Calculated density of states near the Fermi level, degree of spin polarisation near the Fermi level and net spin moment per atom of crystals that contain manganese

This table holds calculated values for 10 crystals that contain manganese. It gives their density of states near the Fermi level, degree of spin polarisation near the Fermi level and net spin moment per atom. PW91 in GPAW was used. Relaxation of the structures was done earlier, with PBEsol.

| crystal | DOS within 0.2 eV of the Fermi level (states/eV per atom) | degree of spin polarisation (%) | net moment per atom (μB) |
|---|---|---|---|
| MnCrO4 (Cmmm) | 0.32 | 70.5 | 0.16 |
| MnWO4 (Cmmm) | 0.34 | 38.3 | 0.70 |
| Sr2MnS4 (I4/mmm) | 0.40 | 35.5 | 0.46 |
| MnNi2Sn (Heusler) | 0.65 | 28.9 | 0.99 |
| Mn2Cu3 (C2/m) | 0.74 | 23.0 | 1.27 |
| MnFePt (P3m1) | 1.01 | 18.1 | 2.09 |
| La2MnNiS6 (Fm-3m) | 0.32 | 15.5 | 0.34 |
| MnNi3 (Cu3Au type) | 1.11 | 12.2 | 1.12 |
| MnFePd (P3m1) | 0.89 | 6.3 | 2.14 |
| BaMnSbF (P4/nmm) | 0.64 | 1.1 | 0.89 |

The net spin moment per atom and the density of states near the Fermi level tend to rise together. A larger net spin moment per atom mostly goes with a higher density of states near the Fermi level. The tendency does not hold for MnFePd and MnNi3. The net spin moment per atom of MnFePd is larger (2.14 μB, against 1.12 μB for MnNi3). Its density of states near the Fermi level is lower (0.89 states/eV per atom, against 1.11 states/eV per atom).